Calculated minimum direct gap and mean nearest-neighbour distance of crystals that contain yttrium

For 11 crystals that contain yttrium, the minimum direct gap and mean nearest-neighbour distance were calculated with r2SCAN+SOC using the unnamed code, and the results are collected in the following table. The column for mean atomic mass comes from the chemical formula alone and not from the calculations.

```
crystal               mean atomic mass (u)  minimum direct gap (eV)  mean nearest-neighbour distance (Å)
YF3 (Fm-3m)                             36                     6.84                                2.392
YB3O6 (Ibam)                            22                     5.87                                1.475
YInF6 (P4/mmm)                          40                     5.83                                2.099
Cs2NaYBr6 (Fm-3m)                       86                     4.61                                3.037
Cs2YAgBr6 (Fm-3m)                       94                     4.18                                3.030
Y2O3 (R3m)                              45                     3.62                                2.209
Cs2YInBr6 (Fm-3m)                       95                     3.13                                3.100
Cs2YCuBr6 (Fm-3m)                       90                     2.82                                2.940
YCuTe2 (I-42d)                         102                     1.42                                2.710
YN (P6_3/mmc)                           51                     1.37                                2.320
YPtSb (half-Heusler)                   135                     0.27                                2.849
```

In general, the minimum direct gap is smaller where the mean atomic mass is higher, with some exceptions. Not every pair follows this rule. With 94 u against 51 u, Cs2YAgBr6 has a higher mean atomic mass than YN, but its minimum direct gap is larger: 4.18 eV compared with 1.37 eV.